The table lists the density of states near the Fermi level, elastic constant C11, Young's modulus and elastic constant C44 of 13 crystals that contain platinum, calculated with PBE in the unnamed code.

```
crystal      structure  DOS within 0.2 eV of the Fermi level (states/eV per atom)  C11 (GPa)  Young's modulus (GPa)  C44 (GPa)
NiPtSi            P3m1                                                      0.395        285                  156.1         60
Al5NiPt2Ru2       P4mm                                                      0.393        256                  213.6         92
AlInPt5         P4/mmm                                                      0.650        240                  152.0         64
CoPtSi4           R-3m                                                      0.195        233                  132.8         47
Al2CoPt         P4/mmm                                                      0.320        214                  176.4        104
Al3CuPt           P3m1                                                      0.201        204                  176.3         68
InPt5Pb         P4/mmm                                                      0.461        197                  133.3         53
LaZnPt2         P4/mmm                                                      0.404        115                   68.4         23
In4AuPt           R-3m                                                      0.381        102                   64.2         23
Li2GaPt          F-43m                                                      0.345         99                   86.2         61
Li2PtSb          F-43m                                                      0.314         93                   77.7         57
Li2InPt          F-43m                                                      0.363         82                   57.8         43
PdPtF6             R-3                                                      1.181         32                   19.3          5
```

The highest elastic constant C44 in the table belongs to Al2CoPt (104 GPa), the lowest to PdPtF6 (5 GPa). There is a tendency for a higher Young's modulus to go with a higher elastic constant C44.

CoPtSi4 and Li2PtSb go against this tendency. The Young's modulus of CoPtSi4 is higher (132.8 GPa against 77.7 GPa), while its elastic constant C44 is lower: 47 GPa against 57 GPa. A mean elastic constant C44 of 82 GPa is found for the 4 crystals that contain aluminium, against 41 GPa for all other entries.